### Calculated shear modulus, elastic constant C44 and Poisson's ratio of crystals that contain zirconium

The table below lists the shear modulus, elastic constant C44 and Poisson's ratio of 12 crystals that contain zirconium. All values were calculated with PET-OMat-S using UPET 0.3.1.

| crystal | structure | shear modulus (GPa) | C44 (GPa) | Poisson's ratio |
|---|---|---|---|---|
| ScZrGaAu | F-43m | 18.26 | 44 | 0.414 |
| ZrTaNb2N4 | P4mm | 103.81 | 51 | 0.336 |
| ZrRu3 | Cu3Au type | 79.75 | 98 | 0.332 |
| ZrCo3P2 | P6/mmm | 77.19 | 58 | 0.328 |
| Zr4Ni7Ge6 | Im-3m | 60.54 | 66 | 0.326 |
| ZrCoSi2 | P4/mmm | 53.64 | 66 | 0.322 |
| ZrVF6 | Fm-3m | 31.73 | 12 | 0.306 |
| ZrWMoC2 | R3m | 112.20 | 103 | 0.281 |
| ZrHfAlN3 | P3m1 | 141.54 | 146 | 0.255 |
| Zr3HfAl4N8 | P-3m1 | 149.66 | 113 | 0.230 |
| Zr4Al2CN | P-3m1 | 82.48 | 87 | 0.226 |
| Zr3HfC4 | Pm-3m | 158.84 | 147 | 0.213 |

- There is a tendency in the table for the elastic constant C44 to be higher where the shear modulus is higher.
- ZrTaNb2N4 and Zr4Ni7Ge6 are one example that goes against this tendency. ZrTaNb2N4 has the higher shear modulus (103.81 GPa against 60.54 GPa), but its elastic constant C44 is lower: 51 GPa against 66 GPa.
- Of all the crystals listed, Zr3HfC4 has the highest elastic constant C44, at 147 GPa. The lowest elastic constant C44 belongs to ZrVF6, at 12 GPa.
- The 3 crystals that contain hafnium have a mean elastic constant C44 of 135 GPa, while the others average 65 GPa.